# Crystals that contain sulfur: band gap and elastic constant C13

Calculated here with PBEsol in VASP: band gap and elastic constant C13 of 10 crystals that contain sulfur, one row per crystal.

| crystal | band gap (eV) | C13 (GPa) |
|---|---|---|
| Sc2GeS (R-3m) | 0.0 | 68.4 |
| CdHgS2 (P4/mmm) | 0.0 | 63.1 |
| MgHgS2 (P4/mmm) | 0.0 | 61.3 |
| Cd2SeS (R-3m) | 0.0 | 58.1 |
| Zn2Cd3TeS4 (I-4m2) | 0.4 | 53.9 |
| Zn2HgS3 (R3m) | 0.7 | 48.4 |
| MgPb2SeS2 (P-3m1) | 0.2 | 48.1 |
| Cd2TeS (P3m1) | 0.0 | 34.9 |
| K3NaS2O8 (P-3m1) | 5.5 | 14.8 |
| WS3 (P4/ncc) | 0.9 | 12.4 |

As a rule, though with exceptions, the band gap is smaller in crystals whose elastic constant C13 is higher. Not every pair follows the tendency. The elastic constant C13 of Zn2Cd3TeS4 is higher than that of Cd2TeS (53.9 GPa versus 34.9 GPa), while its band gap of 0.4 eV is larger than the 0.0 eV of Cd2TeS.